**Nitrogen-doped crystals, calculated maximum atomic spin moment and maximum gap near the Fermi level**

The table lists the maximum atomic spin moment and maximum gap near the Fermi level of 13 nitrogen-doped crystals, as calculated with r2SCAN in the unnamed code. The calculations were done on structures that had previously been relaxed with PBEsol.

| crystal | crystal structure | defect | max. spin moment of an atom (μB) | max. gap near the Fermi level (eV) |
|---|---|---|---|---|
| Ni3TeO6 | R3 | N-doped, cell of 40 atoms | 1.646 | 0.47 |
| GaCuO2 | P6_3/mmc | N-doped, cell of 32 atoms | 0.167 | 1.13 |
| ScIn2Cu3O6 | C2/m | N-doped, cell of 36 atoms | 0.193 | 1.39 |
| BaZrO3 | P6_3/mmc | N-doped, cell of 30 atoms | 0.655 | 1.41 |
| ZrTi3O8 | P2 | N-doped, cell of 24 atoms | 0.612 | 1.41 |
| ScInCu2O4 | C2/m | N-doped, −0.75% biaxial strain in the (001) plane, cell of 32 atoms | 0.178 | 1.51 |
| ZrTiPb2O6 | Pmm2 | N-doped, cell of 40 atoms | 0.587 | 1.65 |
| TiSiGeSnO8 | Imm2 | N-doped, cell of 36 atoms | 0.640 | 1.84 |
| Y2TaNbO8 | P1 | N-doped, cell of 24 atoms | 0.555 | 1.86 |
| La5YO9 | Cm | N-doped, cell of 30 atoms | 0.680 | 2.47 |
| TaAlO4 | C2/m | N-doped, cell of 36 atoms | 0.595 | 2.64 |
| HfGeO4 | I4_1/a | N-doped, cell of 24 atoms | 0.578 | 2.72 |
| Mg4ZnO5 | Immm | N-doped, cell of 50 atoms | 0.463 | 3.17 |

The largest maximum gap near the Fermi level in the table is found for N-doped Mg4ZnO5 (3.17 eV), the smallest for N-doped Ni3TeO6 (0.47 eV). Between maximum gap near the Fermi level and maximum atomic spin moment, no clear connection can be made out for these crystals.